Table of effective hole mass and volume per atom for a set of crystals of space group P3m1

For 10 crystals of space group P3m1, the effective hole mass and volume per atom have been calculated with LDA, using VASP. The results are collected in the table below.

```
crystal,hole mass (mₑ),volume per atom (Å³)
Rb2KTaNb2O9,1.4,12.719
HfCdN2,0.4,13.086
Mo2SeS3,0.8,17.596
TiAsCl,1.4,19.538
Zn5HgS6,0.5,19.580
Ga6As5P,0.1,21.653
ZnCdSeS,0.3,22.856
Zn2TeSe,0.2,24.374
Al3In3As5P,0.1,24.460
Zn5HgTe6,0.2,28.115
```

Of the crystals in the table, Zn5HgTe6 has the largest volume per atom, at 28.115 Å³, and Rb2KTaNb2O9 the smallest, at 12.719 Å³. A larger volume per atom is, for the most part, accompanied by a smaller effective hole mass. This does not hold for TiAsCl and HfCdN2. The volume per atom is 19.538 Å³ for TiAsCl and 13.086 Å³ for HfCdN2, while the effective hole mass is 1.4 mₑ and 0.4 mₑ, so the effective hole mass of TiAsCl is larger. For the 4 entries that contain zinc, the mean volume per atom amounts to 23.731 Å³, as against 18.175 Å³ for the remainder. TiAsCl and Zn5HgS6 show that a similar volume per atom need not imply a similar effective hole mass: their volumes per atom are 19.538 Å³ and 19.580 Å³, their effective hole masses 1.4 mₑ and 0.5 mₑ.